This log entry collects the net spin moments per atom of 6 crystals of space group I4/mmm that contain oxygen, calculated at the rSCAN level in VASP 6.6.1. No relaxation was part of these runs. The structures had already been relaxed with PBEsol. The mean atomic mass is not a calculated result but follows directly from the formula.

```json
[
  {"crystal": "Ba2Sc2MnO6", "net moment per atom (μB)": 0.38, "mean atomic mass (u)": 47},
  {"crystal": "Ba2La2MnO6", "net moment per atom (μB)": 0.40, "mean atomic mass (u)": 64},
  {"crystal": "Pr2CuO4", "net moment per atom (μB)": 0.50, "mean atomic mass (u)": 58},
  {"crystal": "Ca2Fe2S2OF2", "net moment per atom (μB)": 0.88, "mean atomic mass (u)": 34},
  {"crystal": "Sr2Fe2S2OF2", "net moment per atom (μB)": 0.89, "mean atomic mass (u)": 45},
  {"crystal": "Er2BiO2", "net moment per atom (μB)": 1.14, "mean atomic mass (u)": 115}
]
```

Across these crystals, mean atomic mass and net spin moment per atom do not follow each other in any evident way. Range of net spin moment per atom: from 0.38 μB for Ba2Sc2MnO6 up to 1.14 μB for Er2BiO2.